Computed maximum shift of a host atom and outward shift of the neighbours of point defects in crystals that contain lead

The table lists maximum shift of a host atom and outward shift of the neighbours for 12 point defects in crystals that contain lead, calculated at the rVV10 level with the unnamed plane-wave code.

| crystal | crystal structure | defect | max. shift of a host atom (Å) | mean outward shift of neighbours (Å) |
|---|---|---|---|---|
| CdPbPF | P4/nmm | Pb-on-P antisite, cell of 32 atoms | 0.147 | 0.04 |
| PbSb4Te7 | P-3m1 | Sb-on-Te antisite (site 1 of 4), cell of 36 atoms | 0.115 | -0.11 |
| PbBi2Te4 | R-3m | Pb-on-Te antisite (3-fold site), cell of 28 atoms | 0.119 | -0.07 |
| SnPbO2 | Pmm2 | Pb vacancy (site 1 of 2), cell of 23 atoms | 0.342 | 0.25 |
| Ge2SnPbSe4 | Pm | Ge vacancy (site 1 of 2), cell of 31 atoms | 0.391 | 0.01 |
| PbSnS2 | Amm2 | Sn-on-S antisite (5-fold site), cell of 24 atoms | 0.150 | 0.06 |
| SnPbTeSe2 | R3m | Te vacancy, cell of 34 atoms | 0.260 | 0.26 |
| CdPbSeS | R3m | Pb vacancy, cell of 27 atoms | 0.427 | -0.41 |
| PbBr2 | P3m1 | Br-on-Pb antisite (site 2 of 3), cell of 36 atoms | 0.703 | 0.04 |
| PbO | Pbcm | O vacancy, cell of 31 atoms | 0.267 | -0.06 |
| PbAs2Te2Se2 | R-3m | As-on-Pb antisite, cell of 28 atoms | 0.220 | -0.15 |
| Pb2Bi2Te5 | P-3m1 | Te-on-Bi antisite, cell of 36 atoms | 0.274 | 0.10 |

The maximum shift of a host atom ranges from 0.115 Å for the Sb-on-Te antisite in PbSb4Te7 to 0.703 Å for the Br-on-Pb antisite in PbBr2. The maximum shift of a host atom and the outward shift of the neighbours show no clear relation in this table. Averaged over the 5 crystals that contain tellurium, the maximum shift of a host atom is 0.198 Å, compared with 0.347 Å for the rest.